The table lists 20 point defects in crystals that contain lithium with their distance to the site's neighbours and change in volume per atom. We calculate all values with MACE-MPA-0 in MACE.

\begin{tabular}{lrrrr}
\hline
crystal & crystal structure & defect & mean distance to neighbours (Å) & change in volume (\%) \\
\hline
Li2CdAu & Heusler & 12.5\% Hg & 2.8349 & 1.223 \\
LiGaSe2 & P-4m2 & Co-doped, cell of 32 atoms & 2.4177 & -1.103 \\
Li4NF & I4\_1/a & C-doped, cell of 48 atoms & 2.1559 & 2.487 \\
NaLi2F3 & P2\_1/m & Mg-doped, cell of 24 atoms & 2.0600 & -2.970 \\
Li3Zn & Fm-3m & Sn-doped, cell of 32 atoms & 2.8540 & 1.673 \\
NaLiNb2O6 & R3 & Sn-doped, cell of 40 atoms & 2.0402 & 1.750 \\
LiBr & rock salt & 3.7\% Mn & 2.6981 & -0.584 \\
Li2NbBiO6 & R3 & W-doped, cell of 40 atoms & 1.9694 & -1.044 \\
Li3Ga2Ag3 & P-6m2 & In-doped, cell of 24 atoms & 2.9199 & 1.979 \\
LiCdC12 & P6/mmm & Hg-doped, cell of 56 atoms & 4.0503 & 5.191 \\
Li5PCl2 & P2/m & Mg-doped, cell of 32 atoms & 2.5607 & 1.462 \\
NaLi3H4 & Pm-3m & Hg-doped, cell of 64 atoms & 2.1191 & -0.046 \\
LiAgF2 & P3m1 & Ni-doped, cell of 36 atoms & 1.9720 & -0.035 \\
Li3PO4 & Pmn2\_1 & N-doped, cell of 32 atoms & 1.5982 & 1.554 \\
LiMg7 & P-6m2 & 16.7\% Zr & 3.1606 & 0.313 \\
LiCo2 & P6\_3/mmc & 12.5\% Ni & 2.4123 & 0.716 \\
LiGa2Pt & Heusler & Zn-doped, cell of 32 atoms & 2.6626 & -0.367 \\
Li & hcp & Sc-doped, cell of 72 atoms & 3.1088 & 0.276 \\
LiFeAs & P4/nmm & 12.5\% Ga & 2.7252 & 0.560 \\
NaLi6Sc & R-3m & Ga-doped, cell of 32 atoms & 2.8851 & -1.666 \\
\hline
\end{tabular}

The distance to the site's neighbours of Hg-doped LiCdC12 is 4.0503 Å. This is the largest value here. The smallest value belongs to N-doped Li3PO4, at 1.5982 Å. In this table the distance to the site's neighbours and the change in volume per atom show no clear relation.